## Calculated volume per atom, formation energy and band gap of crystals of space group C2 that contain carbon

Using r2SCAN as implemented in VASP, the volume per atom, formation energy and band gap were calculated for 8 crystals of space group C2 that contain carbon. The results are shown below. The mean atomic mass is taken from the formula, not computed in the calculations.

```json
[
  {"crystal": "GeC3O8", "volume per atom (Å³)": 8.86, "mean atomic mass (u)": 20, "formation energy (eV/atom)": -1.13, "band gap (eV)": 5.0},
  {"crystal": "SiC", "volume per atom (Å³)": 10.69, "mean atomic mass (u)": 20, "formation energy (eV/atom)": 0.46, "band gap (eV)": 0.0},
  {"crystal": "Si2SnCO8", "volume per atom (Å³)": 11.99, "mean atomic mass (u)": 26, "formation energy (eV/atom)": -2.08, "band gap (eV)": 3.8},
  {"crystal": "HfTi5C2N2", "volume per atom (Å³)": 12.04, "mean atomic mass (u)": 47, "formation energy (eV/atom)": -1.21, "band gap (eV)": 0.0},
  {"crystal": "NiPd5C2", "volume per atom (Å³)": 12.66, "mean atomic mass (u)": 77, "formation energy (eV/atom)": 0.15, "band gap (eV)": 0.0},
  {"crystal": "Ta4Nb2CN2", "volume per atom (Å³)": 13.54, "mean atomic mass (u)": 106, "formation energy (eV/atom)": -0.93, "band gap (eV)": 0.0},
  {"crystal": "Si11C", "volume per atom (Å³)": 18.09, "mean atomic mass (u)": 27, "formation energy (eV/atom)": 0.08, "band gap (eV)": 0.5},
  {"crystal": "ZrHf5C2", "volume per atom (Å³)": 18.16, "mean atomic mass (u)": 126, "formation energy (eV/atom)": -0.53, "band gap (eV)": 0.0}
]
```

As a rule, the mean atomic mass and the volume per atom rise together here, although the rule need not hold for every pair. A case that runs against it is NiPd5C2, whose mean atomic mass of 77 u exceeds the 27 u of Si11C, while its volume per atom of 12.66 Å³ is smaller than the value for Si11C, 18.09 Å³. The largest volume per atom in the table is that of ZrHf5C2, at 18.16 Å³. At the other end stands GeC3O8, with 8.86 Å³.